This table shows the effective electron mass and mean nearest-neighbour distance of 11 crystals of space group P4/mmm. None of the values is measured: all were calculated in VASP with r2SCAN.

| crystal | electron mass (mₑ) | mean nearest-neighbour distance (Å) |
|---|---|---|
| SrSn2PbO6 | 0.3 | 2.2028 |
| SrMgS2 | 0.2 | 2.8512 |
| K2TaSbO6 | 0.3 | 2.1502 |
| ScPb2SbO6 | 0.3 | 2.1589 |
| Pb4Te2SeS | 0.2 | 3.1650 |
| BaSr2Zr3O9 | 0.5 | 2.2486 |
| CsSnI2Br | 0.1 | 3.2647 |
| KNaTa2O6 | 0.4 | 2.1495 |
| NaLaAsI | 0.2 | 3.0749 |
| NaAgSe | 0.1 | 2.8285 |
| Ca2ZrTiO6 | 0.6 | 2.1133 |

The mean nearest-neighbour distance of CsSnI2Br, 3.2647 Å, is the largest in the table, while that of Ca2ZrTiO6, 2.1133 Å, is the smallest. If we compare the mean nearest-neighbour distance with the effective electron mass, we see a general tendency for a larger mean nearest-neighbour distance to come with a smaller effective electron mass. The tendency is not without exceptions. Compare BaSr2Zr3O9 with K2TaSbO6: the mean nearest-neighbour distance of BaSr2Zr3O9, 2.2486 Å, is larger than the 2.1502 Å of K2TaSbO6, and yet the effective electron mass of BaSr2Zr3O9, 0.5 mₑ, is larger than that of K2TaSbO6, 0.3 mₑ. Likewise, Pb4Te2SeS has a larger mean nearest-neighbour distance than NaAgSe (3.1650 Å and 2.8285 Å), and still its effective electron mass is larger, at 0.2 mₑ for Pb4Te2SeS and 0.1 mₑ for NaAgSe. Although K2TaSbO6 and Ca2ZrTiO6 differ little in mean nearest-neighbour distance (2.1502 Å against 2.1133 Å), their effective electron masses are clearly apart: 0.3 mₑ against 0.6 mₑ.